### Computed band gap and lattice parameter b for crystals of space group C2 that contain nitrogen

Using CP2K at the PBEsol level, I obtained the band gap and lattice parameter b of 6 crystals of space group C2 that contain nitrogen, as listed below.

\begin{tabular}{lrr}
\hline
crystal & band gap (eV) & b (Å) \\
\hline
Si3Ge3N8 & 2.6 & 6.681 \\
Si2Ge3SnN8 & 1.6 & 6.933 \\
CsRbRe2N4F4 & 1.2 & 7.979 \\
SiGe3Sn2N8 & 1.1 & 6.966 \\
Ge3Sn3N8 & 0.4 & 7.258 \\
Ta2Nb4CN2 & 0.0 & 9.210 \\
\hline
\end{tabular}

The band gap and the lattice parameter b tend to move in opposite directions: where the band gap is larger, the lattice parameter b is mostly smaller. One counterexample is CsRbRe2N4F4 compared with SiGe3Sn2N8. Its band gap is larger (1.2 eV versus 1.1 eV), while its lattice parameter b is larger (7.979 Å versus 6.966 Å). I average the lattice parameter b separately: 6.860 Å for the 3 crystals that contain silicon, and 8.149 Å for the rest.